Here we look at 8 sheets that contain sulfur. For each one, the minimum direct gap and mean nearest-neighbour distance were computed with PBE+D3(BJ), using Quantum ESPRESSO, and the results are collected in the table.

\begin{tabular}{lrrr}
\hline
crystal & form & minimum direct gap (eV) & mean nearest-neighbour distance (Å) \\
\hline
Bi2TeSeS & single layer & 1.1 & 2.938 \\
Sb2Te2S & 2 layers & 0.4 & 2.902 \\
Bi2S3 & parallel, S over a deeper S & 0.7 & 2.776 \\
In2S3 & single layer & 1.3 & 2.583 \\
GaIn3S4 & single layer & 2.0 & 2.460 \\
Ga2SeS & turned 180°, S over Se & 1.9 & 2.409 \\
SiSeS & single layer & 1.4 & 2.374 \\
GeS2 & 4 layers & 1.4 & 2.250 \\
\hline
\end{tabular}

For minimum direct gap, the table runs from 0.4 eV for Sb2Te2S up to 2.0 eV for GaIn3S4. Sort the rows by minimum direct gap and the mean nearest-neighbour distance mostly drops as you go, so a larger minimum direct gap usually means a smaller mean nearest-neighbour distance. Not every pair follows this rule. GaIn3S4 has a larger minimum direct gap than GeS2 (2.0 eV against 1.4 eV), yet its mean nearest-neighbour distance is larger: 2.460 Å against 2.250 Å.